## Selected crystals that contain gadolinium and their calculated density and volume per atom

Calculations with PET-OMat-S in UPET provided the density and volume per atom of the 13 crystals that contain gadolinium collected in the following table. Unlike the other quantities, the mean atomic mass is determined by the formula alone and was not calculated.

| crystal | structure | density (g/cm³) | mean atomic mass (u) | volume per atom (Å³) |
|---|---|---|---|---|
| Li3GdAg4 | Im-3m | 6.5 | 76.2 | 19.6 |
| GdZnSi | P-6m2 | 6.8 | 83.6 | 20.3 |
| Gd2Sn2O7 | Fd-3m | 7.4 | 60.4 | 13.5 |
| GdGa | Cmcm | 7.6 | 113.5 | 24.7 |
| Gd2SeO2 | P-3m1 | 7.7 | 85.1 | 18.3 |
| GdMgNi4 | F-43m | 8.0 | 69.4 | 14.3 |
| Gd3SbC | Pm-3m | 8.4 | 121.1 | 24.1 |
| GdAgGe | P-62m | 8.7 | 112.6 | 21.6 |
| GdCo5 | P6/mmm | 9.0 | 75.3 | 13.9 |
| GdCuPb | P6_3/mmc | 10.2 | 142.7 | 23.3 |
| GdMgHgPt | F-43m | 11.2 | 144.3 | 21.5 |
| GdHgPb | P6_3/mmc | 11.4 | 188.3 | 27.4 |
| GdRu3 | Cu3Au type | 11.5 | 115.1 | 16.7 |

The volume per atom ranges from 13.5 Å³ for Gd2Sn2O7 to 27.4 Å³ for GdHgPb. The table shows a tendency for the volume per atom to increase along with the mean atomic mass, such that crystals with a higher mean atomic mass mostly have a larger volume per atom. A counterexample is provided by GdMgHgPt and GdGa. With a mean atomic mass of 144.3 u, GdMgHgPt exceeds the 113.5 u of GdGa in this respect, yet its volume per atom is smaller: 21.5 Å³, as opposed to 24.7 Å³ for GdGa. Another exception concerns GdRu3, whose mean atomic mass of 115.1 u is higher than the 83.6 u of GdZnSi, while its volume per atom of 16.7 Å³ is nonetheless smaller than the 20.3 Å³ of GdZnSi.